Maximum gap near the Fermi level and maximum atomic spin moment across point defects in crystals that contain oxygen

For 12 point defects in crystals that contain oxygen the maximum gap near the Fermi level and maximum atomic spin moment were computed with mBJ, using VASP 6.6.1, and the results are listed below. Before these calculations, the structures had been relaxed with a different method, r2SCAN.

| crystal | crystal structure | defect | max. gap near the Fermi level (eV) | max. spin moment of an atom (μB) |
|---|---|---|---|---|
| BeTeO4 | I-4 | B-doped, cell of 30 atoms | 4.55 | 0.0 |
| MgO2 | Pa-3 | Y-doped, cell of 48 atoms | 4.80 | 0.1 |
| Mg2SiO4 | spinel | Mg vacancy, cell of 27 atoms | 5.62 | 0.4 |
| BaMoO4 | I4_1/a | Na-doped, cell of 24 atoms | 3.85 | 0.4 |
| BiVO4 | I4_1/amd | 25% W | 2.49 | 0.5 |
| MgScGaO4 | R3m | Ag-doped, cell of 28 atoms | 2.66 | 0.5 |
| WPbO4 | P2_13 | V-doped, cell of 24 atoms | 3.71 | 0.5 |
| SnSiO4 | Pc | 6.25% N | 4.89 | 0.6 |
| HfTiO4 | P-42_1m | Cl-doped, cell of 24 atoms | 2.87 | 0.7 |
| Sc2TaNbO8 | P2 | Nb interstitial, cell of 25 atoms | 2.46 | 1.6 |
| Na4FeO4 | P-1 | 6.25% Mg | 1.50 | 4.0 |
| BiFeO3 | R3c | K-doped, cell of 40 atoms | 1.07 | 4.0 |

On the whole, the maximum atomic spin moment goes down as the maximum gap near the Fermi level goes up: where the maximum gap near the Fermi level is larger, the maximum atomic spin moment is usually smaller. SnSiO4 with 6.25% N goes against this. Its maximum gap near the Fermi level is larger than that of Na-doped BaMoO4 (4.89 eV against 3.85 eV), yet its maximum atomic spin moment is larger (0.6 μB against 0.4 μB).

Of all the entries, the Mg vacancy in Mg2SiO4 comes out with the largest maximum gap near the Fermi level (5.62 eV) and K-doped BiFeO3 with the smallest (1.07 eV). Averaged over the 3 entries that contain magnesium, the maximum gap near the Fermi level is 4.36 eV, compared with 3.04 eV for the remaining ones.